Calculations with PBE in GPAW gave the bulk modulus and Debye temperature of 6 crystals of space group Pm-3m. The table below shows the results.

| crystal | bulk modulus (GPa) | elastic Debye temperature (K) |
|---|---|---|
| Na3SI | 19.35 | 228.4 |
| Na4Cl3F | 26.32 | 326.0 |
| Sr3CaS4 | 50.57 | 349.2 |
| Al4As3P | 85.59 | 367.5 |
| Sc3TlC | 98.73 | 451.4 |
| Hf4C3N | 249.87 | 551.4 |

The bulk modulus ranges from 19.35 GPa for Na3SI to 249.87 GPa for Hf4C3N. In this table, ranking by Debye temperature gives exactly the order found by ranking by bulk modulus.